Using VASP with PBEsol, we computed band gap and density for 7 crystals of space group I4_1/amd that contain chlorine. The values follow.

| crystal | band gap (eV) | density (g/cm³) |
|---|---|---|
| SrCl2 | 5.49 | 2.41 |
| Cs2SbCl6 | 0.00 | 3.61 |
| CuCl | 1.43 | 4.07 |
| PaCl4 | 0.00 | 4.83 |
| AgCl | 1.99 | 5.07 |
| HgCl | 0.00 | 7.84 |
| AuCl | 1.44 | 7.85 |

The density spans from 2.41 g/cm³ for SrCl2 to 7.85 g/cm³ for AuCl. In this set, the band gap does not follow the density in any clear way. Down the group, the density rises at each step: CuCl 4.07 g/cm³, AgCl 5.07 g/cm³, AuCl 7.85 g/cm³.